Computed density, formation energy and lattice parameter a: crystals with the half-Heusler structure

For 13 crystals with the half-Heusler structure, density, formation energy and lattice parameter a were calculated with PET-OMat-S, using UPET 0.3.1.

```
crystal,density (g/cm³),formation energy (eV/atom),a (Å)
MgAgN,5.8,0.213,5.522
NiIrSi,10.8,0.029,5.558
CoNiSi,6.3,-0.054,5.359
VCoSn,7.8,-0.130,5.804
TaCoSn,11.2,-0.273,5.963
NbCoSn,8.4,-0.314,5.975
MnGaPt,10.0,-0.327,5.970
LiMgSb,3.9,-0.381,6.361
HfNiSn,10.4,-0.634,6.103
TmNiBi,10.9,-0.641,6.428
CePdBi,9.4,-0.825,6.863
LaPtSn,9.2,-0.937,6.893
ZrPtSi,9.1,-1.033,6.125
```

- The largest lattice parameter a belongs to LaPtSn (6.893 Å), the smallest to CoNiSi (5.359 Å).
- The formation energy and the lattice parameter a tend to move in opposite directions: a higher formation energy mostly comes with a smaller lattice parameter a.
- The trend fails for TmNiBi against ZrPtSi. Formation energy: -0.641 eV/atom and -1.033 eV/atom. Lattice parameter a: 6.428 Å and 6.125 Å. So TmNiBi has the higher formation energy, yet its lattice parameter a is larger.
- The 3 crystals that contain silicon have a mean lattice parameter a of 5.681 Å, the others one of 6.188 Å.